### Crystals of three elements: bulk modulus, elastic constant C13 and density

Set: 16 crystals of three elements. Quantities: bulk modulus, elastic constant C13 and density. Source: PET-OMat-S calculations in UPET.

| crystal | bulk modulus (GPa) | C13 (GPa) | density (g/cm³) |
|---|---|---|---|
| TaW2N3 (P-62m) | 352.94 | 241.6 | 15.43 |
| CoPtMo2 (I4/mmm) | 249.41 | 182.2 | 13.05 |
| HfV5N6 (P-6m2) | 308.32 | 179.1 | 7.87 |
| Nb2Co3Ru (P6_3/mmc) | 218.68 | 163.4 | 9.59 |
| TiWN (I4_1md) | 230.01 | 157.7 | 11.04 |
| Ta2Nb2C3 (I4/mmm) | 265.90 | 142.5 | 10.93 |
| NbV4C5 (I4/mmm) | 274.28 | 123.3 | 6.17 |
| Sc4AlN5 (I4/m) | 200.49 | 112.5 | 4.18 |
| ZrVC2 (P4/mmm) | 237.19 | 107.0 | 6.21 |
| Co10NiAg (P3m1) | 171.58 | 91.7 | 9.13 |
| FeNiTe2 (P-3m1) | 117.67 | 87.0 | 8.63 |
| YZn4Al8 (I4/mmm) | 73.03 | 63.4 | 4.23 |
| SiSnC2 (P6_3mc) | 156.70 | 52.6 | 5.30 |
| Pb5TeS4 (R-3m) | 46.99 | 36.4 | 7.50 |
| InAuSb2 (R3m) | 43.41 | 36.0 | 7.00 |
| BaZn2Ni (R3m) | 42.40 | 15.9 | 5.86 |

A higher bulk modulus usually goes with a higher elastic constant C13 in this table. NbV4C5 goes against this. Its bulk modulus is higher than that of Nb2Co3Ru (274.28 GPa against 218.68 GPa). Yet its elastic constant C13 is lower (123.3 GPa against 163.4 GPa). The 4 crystals that contain nitrogen have a mean elastic constant C13 of 172.7 GPa. The rest average 91.8 GPa.